## Results for crystals of three elements: density of states near the Fermi level and Fermi velocity

The following table contains calculated values of the density of states near the Fermi level and Fermi velocity for 9 crystals of three elements. The calculations were performed in VASP 6.6.1 with r2SCAN. Prior to these calculations, all structures were relaxed with PBEsol.

```
crystal,DOS within 0.2 eV of the Fermi level (states/eV per atom),mean Fermi velocity (×10⁵ m/s)
ZrTaC2 (P4/mmm),0.263,8.09
ZrTaSi2 (Immm),0.418,6.54
Y2SiGe (Amm2),0.441,4.98
CoNiRu (P3m1),1.094,3.51
NiIrRu2 (Pmm2),1.151,3.21
AuBiTe2 (R3m),0.549,6.79
AlNiCu2 (F-43m),0.376,8.60
TaIr2Mo (P4/mmm),0.644,6.14
YInCu2 (Heusler),0.313,7.21
```

The Fermi velocity ranges from 3.21 ×10⁵ m/s for NiIrRu2 to 8.60 ×10⁵ m/s for AlNiCu2. A tendency is apparent: where the density of states near the Fermi level is higher, the Fermi velocity is usually lower. The tendency is not followed by AuBiTe2 and ZrTaSi2. Here AuBiTe2 has the higher density of states near the Fermi level, 0.549 states/eV per atom compared with 0.418 states/eV per atom, while its Fermi velocity of 6.79 ×10⁵ m/s is higher than the value of 6.54 ×10⁵ m/s for ZrTaSi2.